### Crystals of space group P2_1/m that contain boron and their calculated lattice parameter b and lattice parameter a

The table below lists the lattice parameter b and lattice parameter a of 7 crystals of space group P2_1/m that contain boron, calculated with PBEsol in GPAW.

| crystal | b (Å) | a (Å) |
|---|---|---|
| MnWB4 | 2.96 | 5.08 |
| CoNiB2 | 2.97 | 3.88 |
| FeCoB2 | 3.01 | 3.93 |
| MnCoB2 | 3.01 | 3.98 |
| FeNiB2 | 3.01 | 3.93 |
| CoPtB2 | 3.18 | 4.08 |
| CoRuB2 | 3.32 | 4.07 |

Among the crystals considered, MnWB4 has the largest lattice parameter a (5.08 Å) and CoNiB2 the smallest (3.88 Å). No clear relation between the lattice parameter b and the lattice parameter a is apparent in these data. Although MnWB4 and CoNiB2 have nearly the same lattice parameter b (2.96 Å and 2.97 Å), their lattice parameter a differs markedly (5.08 Å and 3.88 Å).